## Calculated maximum shift of a host atom and gap between filled and empty levels of silicon interstitials

For 11 silicon interstitials, the maximum shift of a host atom and gap between filled and empty levels were computed at the PBE level with VASP. The results are collected in the table.

<table>
<tr><th>crystal</th><th>crystal structure</th><th>defect</th><th>max. shift of a host atom (Å)</th><th>gap between filled and empty levels (eV)</th></tr>
<tr><td>Si5GeN8</td><td>Pm</td><td>Si interstitial, cell of 29 atoms</td><td>1.094</td><td>1.6</td></tr>
<tr><td>Zn2SiSnO6</td><td>R3</td><td>Si interstitial, cell of 41 atoms</td><td>0.995</td><td>0.8</td></tr>
<tr><td>Si2CO6</td><td>C2</td><td>Si interstitial, cell of 37 atoms</td><td>0.920</td><td>2.3</td></tr>
<tr><td>Si2GeN4</td><td>Cc</td><td>Si interstitial, cell of 29 atoms</td><td>0.798</td><td>1.6</td></tr>
<tr><td>BaSi2</td><td>Pnma</td><td>Si interstitial, cell of 25 atoms</td><td>0.718</td><td>0.0</td></tr>
<tr><td>HfPtSi</td><td>half-Heusler</td><td>Si interstitial, cell of 25 atoms</td><td>0.292</td><td>0.2</td></tr>
<tr><td>SiC</td><td>P6_3mc</td><td>Si interstitial, cell of 49 atoms</td><td>0.212</td><td>0.0</td></tr>
<tr><td>SiGe2Sn</td><td>P-4m2</td><td>Si interstitial, cell of 33 atoms</td><td>0.169</td><td>0.0</td></tr>
<tr><td>Si5Ge</td><td>P3m1</td><td>Si interstitial, cell of 25 atoms</td><td>0.156</td><td>0.0</td></tr>
<tr><td>Si5Ge2Sn</td><td>R3m</td><td>Si interstitial, cell of 33 atoms</td><td>0.115</td><td>0.0</td></tr>
<tr><td>Si</td><td>diamond</td><td>Si interstitial, cell of 33 atoms</td><td>0.112</td><td>0.0</td></tr>
</table>

The maximum shift of a host atom ranges from 0.112 Å for the Si interstitial in Si to 1.094 Å for the Si interstitial in Si5GeN8. Crystals with a larger maximum shift of a host atom tend to have a larger gap between filled and empty levels as well. This tendency is not followed by the Si interstitial in Si5GeN8 and the Si interstitial in Si2CO6. Although the Si interstitial in Si5GeN8 has the larger maximum shift of a host atom (1.094 Å against 0.920 Å), its gap between filled and empty levels is smaller (1.6 eV against 2.3 eV).